## Films with (0001) faces: work function, surface energy and net spin moment per atom

Set out below are the work function, surface energy and net spin moment per atom of 7 films with (0001) faces. Every value was calculated with the unnamed code, using PBE.

```
crystal         crystal structure    film  work function (eV)  surface energy (J/m²)  net moment per atom (μB)
Co3Mo(0001)              P6_3/mmc   8.2 Å               5.018                  2.638                     0.389
Co(0001)                      hcp  14.1 Å               4.967                  2.144                     1.606
Co3W(0001)               P6_3/mmc   6.1 Å               5.059                  2.748                     0.409
TiCoO3(0001)                  R-3   4.7 Å               5.316                  0.591                     0.600
Fe2Ni9Pt(0001)              P-3m1  12.4 Å               5.055                  2.114                     1.001
MgCuO3(0001)                  R-3  13.7 Å               7.148                  0.708                     0.200
Fe3Co2(0001)                 R-3m   4.1 Å               4.380                  2.547                     2.373
```

No crystal in the table exceeds MgCuO3(0001) in work function (7.148 eV), and none falls below Fe3Co2(0001) (4.380 eV). There is a general tendency for the net spin moment per atom to be smaller in those crystals whose work function is larger. Compare TiCoO3(0001) with Co3Mo(0001). With 5.316 eV against 5.018 eV, TiCoO3(0001) has a larger work function, yet its net spin moment per atom of 0.600 μB is larger than the 0.389 μB of Co3Mo(0001). With work functions of 4.967 eV and 5.059 eV, Co(0001) and Co3W(0001) are hardly distinguishable in this respect, yet the net spin moment per atom is 1.606 μB for the one and 0.409 μB for the other.